## The net spin moment per atom, electron affinity and ionisation energy of films that contain chromium

Calculations with PBE in VASP 6.6.1 gave the net spin moment per atom, electron affinity and ionisation energy of 7 films that contain chromium. These values are collected in the table.

| crystal | crystal structure | film | net moment per atom (μB) | electron affinity (eV) | ionisation energy (eV) |
|---|---|---|---|---|---|
| VCrO4(110) | Cmcm | 13.9 Å | 0.500 | 4.8 | 5.0 |
| NbCrO4(110) | I4_1md | 7.0 Å | 0.500 | 5.3 | 6.1 |
| NaCrSe2(11-20) | – | 8 Å, Na at the surface | 0.750 | 4.1 | 4.2 |
| CrCuAsBr(11-20) | R3m | 7.4 Å | 0.750 | 4.4 | 4.8 |
| NaCr2HgSe4(11-20) | – | 8 Å, Hg at the surface | 0.625 | 4.9 | 5.1 |
| CrO2(001) | P4_2/mnm | 5.8 Å | 0.667 | 5.7 | 6.4 |
| Li2CrO3(010) | Cc | 4.2 Å | 0.333 | 3.1 | 3.2 |

Of the crystals listed, 4 contain oxygen. Their net spin moment per atom averages 0.500 μB, against 0.708 μB for the others. Sorting by the ionisation energy does not sort the net spin moment per atom in any clear way.